In this exercise we look at 12 sheets that contain selenium. Their ionisation energy and band gap were calculated with PBE0@PBE, using GPAW, and are listed in the table. Structures were not relaxed with the method used here but earlier, with PBE.

\begin{tabular}{lrr}
\hline
crystal & ionisation energy (eV) & band gap (eV) \\
\hline
MgSbSe3 & 6.93 & 2.55 \\
Bi4Se3S3 & 6.90 & 2.12 \\
Hf3Se2S4 & 6.81 & 2.44 \\
Ga3Se2S & 6.80 & 3.45 \\
Hf3TeSeS4 & 6.55 & 2.28 \\
Bi3SbTe2Se4 & 6.41 & 2.02 \\
Bi4Te2Se3S & 6.35 & 1.87 \\
ZrHfPt2Se8 & 6.27 & 2.17 \\
HfPtSe4 & 6.27 & 2.17 \\
BiSb3Te2Se4 & 6.25 & 1.89 \\
Sb2Se3 & 6.06 & 1.53 \\
BiAsTe2Se & 5.60 & 1.53 \\
\hline
\end{tabular}

A higher ionisation energy mostly goes with a larger band gap in this table. Bi4Se3S3 goes against this tendency. Its ionisation energy is higher than that of Hf3TeSeS4 (6.90 eV against 6.55 eV), yet its band gap, 2.12 eV, is smaller than the 2.28 eV of Hf3TeSeS4. Compare Bi3SbTe2Se4 and ZrHfPt2Se8 as well. The ionisation energy of Bi3SbTe2Se4 (6.41 eV) is higher than that of ZrHfPt2Se8 (6.27 eV), while the band gap of Bi3SbTe2Se4 is smaller, with 2.02 eV against 2.17 eV.